Crystals that contain iridium compared by Young's modulus and volume per atom

Using UPET 0.3.1 with PET-OMat-S, we obtained the Young's modulus and volume per atom of 9 crystals that contain iridium, listed in the table below.

```
crystal,structure,Young's modulus (GPa),volume per atom (Å³)
IrRuSiGe,P2_1,119.2,14.46
Pd3Ir,P-3m1,166.3,15.04
AlNi2Cu2IrMo2,Pmmm,182.1,13.24
Ni2PtIrSi4,Pm,217.5,13.53
CoIrSi2,Pmn2_1,223.9,13.22
Co2RhIr,Pmm2,267.5,12.58
ZrTa2Co8Ir,Cm,287.2,12.70
NiIr,Pmmm,309.5,12.86
Co3Ir4Ru,P2,375.1,13.18
```

At the top of the volume per atom range stands Pd3Ir with 15.04 Å³. At the bottom stands Co2RhIr with 12.58 Å³. The Young's modulus and the volume per atom tend to move in opposite directions. Where the Young's modulus is higher, the volume per atom is mostly smaller. An exception appears between Co3Ir4Ru (Young's modulus 375.1 GPa, volume per atom 13.18 Å³) and Co2RhIr (Young's modulus 267.5 GPa, volume per atom 12.58 Å³). The Young's modulus is higher for Co3Ir4Ru, but its volume per atom is larger. The mean volume per atom is 12.92 Å³ for the 4 crystals that contain cobalt and 13.83 Å³ for the remaining ones.